**Overview of minimum direct gaps in crystals of space group I4/mmm**

This page collects the minimum direct gaps of 15 crystals of space group I4/mmm, as calculated with PBE+D3(BJ) in Quantum ESPRESSO. The mean atomic mass depends only on the formula, so it is not an outcome of the calculations.

| crystal | mean atomic mass (u) | minimum direct gap (eV) |
|---|---|---|
| K2MgF4 | 25.5 | 6.779 |
| Rb2MgF4 | 38.7 | 6.566 |
| Na2MgF4 | 20.9 | 6.032 |
| Li4I2O | 42.5 | 4.603 |
| Ca3Ga2Cl2O5 | 34.2 | 3.410 |
| SnF4 | 38.9 | 3.348 |
| CaO2 | 24.0 | 3.006 |
| Sr3Ga2Cl2O5 | 46.1 | 2.509 |
| Mg3Ga2Cl2O5 | 30.3 | 2.170 |
| Bi2SeO2 | 105.8 | 1.470 |
| SnCl4 | 52.1 | 1.450 |
| BaSe2 | 98.4 | 1.064 |
| SrSe2 | 81.9 | 0.696 |
| SnBr4 | 87.7 | 0.592 |
| CaSe2 | 66.0 | 0.399 |

Broadly speaking, crystals whose minimum direct gap is larger mostly have a lower mean atomic mass. Comparing Rb2MgF4 and CaO2 shows an exception. The minimum direct gap is larger for Rb2MgF4 (6.566 eV) than for CaO2 (3.006 eV). The mean atomic mass, however, is higher for Rb2MgF4 (38.7 u) than for CaO2 (24.0 u). Li4I2O and Mg3Ga2Cl2O5 go against the tendency as well. With 4.603 eV, Li4I2O has the larger minimum direct gap (the figure for Mg3Ga2Cl2O5 is 2.170 eV), but at 42.5 u its mean atomic mass is higher than that of Mg3Ga2Cl2O5, 30.3 u. Taking only the 4 crystals that contain fluorine, the mean minimum direct gap is 5.681 eV. For the others it is 1.943 eV. Replacing one element by the one below it in its group gives the series Na2MgF4 6.032 eV, K2MgF4 6.779 eV, Rb2MgF4 6.566 eV, and the minimum direct gap follows no consistent direction. Bi2SeO2 and SnCl4 have almost the same minimum direct gap (1.470 eV and 1.450 eV), but their mean atomic mass differs clearly: 105.8 u against 52.1 u.